For 15 crystals of three elements, the table reports bulk modulus and elastic constant C13 as obtained from calculations with MACE-MPA-0. These calculations were carried out in MACE 0.3.16.

\begin{tabular}{lrr}
\hline
crystal & bulk modulus (GPa) & C13 (GPa) \\
\hline
Li6NCl3 (P-3m1) & 33.74 & 10.4 \\
BaMg2P2 (P-3m1) & 59.23 & 34.9 \\
Ga2SiSe (I-42d) & 53.76 & 42.1 \\
In3Pd8Bi (P-6m2) & 114.90 & 64.0 \\
AlCuAg2 (P3m1) & 89.69 & 66.0 \\
CaSnO3 (R-3) & 122.10 & 68.5 \\
CoNi3Ag4 (R3m) & 123.25 & 69.6 \\
Zr3Si3N8 (P-6) & 100.66 & 72.1 \\
GaB2P3 (P3m1) & 109.53 & 74.4 \\
HgRu4Pb (P-6m2) & 189.40 & 109.7 \\
CoNiCu2 (P4mm) & 159.01 & 124.7 \\
Co2PtRh (P3m1) & 222.75 & 135.1 \\
Nb2SeS (P-6m2) & 184.93 & 148.7 \\
Nb2SiN3 (P-3m1) & 289.53 & 153.6 \\
VMo3N4 (P6\_3/mmc) & 377.79 & 264.3 \\
\hline
\end{tabular}

In most cases, a higher elastic constant C13 goes with a higher bulk modulus. A counterexample is found in Zr3Si3N8 and In3Pd8Bi. With 72.1 GPa against 64.0 GPa, Zr3Si3N8 has the higher elastic constant C13. With 100.66 GPa against 114.90 GPa, its bulk modulus is still lower than that of In3Pd8Bi. Another exception involves GaB2P3 and CaSnO3. Here GaB2P3 has a higher elastic constant C13, 74.4 GPa versus 68.5 GPa. Its bulk modulus of 109.53 GPa is still lower than the 122.10 GPa of CaSnO3. Of the crystals listed, VMo3N4 has the highest bulk modulus, at 377.79 GPa. The lowest bulk modulus belongs to Li6NCl3, at 33.74 GPa.